### Crystals with the fcc structure: calculated Young's modulus and longitudinal speed of sound

I ran PET-OMat-S calculations in UPET for 13 crystals with the fcc structure, and the table below gives the Young's modulus and longitudinal speed of sound that came out of them.

```
crystal,Young's modulus (GPa),longitudinal speed of sound (km/s)
Ru,417.0,6.5
Al,72.2,6.4
Tc,323.8,6.1
Ni,242.9,6.0
Re,411.1,5.2
Sc,53.9,5.0
Mg,31.6,5.0
Mn,142.9,4.4
Zr,73.5,4.3
Pd,101.0,4.2
Ca,21.6,4.2
Y,42.7,3.5
Ac,16.6,1.9
```

The Young's modulus and the longitudinal speed of sound broadly go together here, so that a higher Young's modulus usually comes with a higher longitudinal speed of sound. An example that does not follow the pattern is Pd, whose Young's modulus of 101.0 GPa exceeds the 31.6 GPa of Mg, while the longitudinal speed of sound of Pd (4.2 km/s) is lower than that of Mg (5.0 km/s).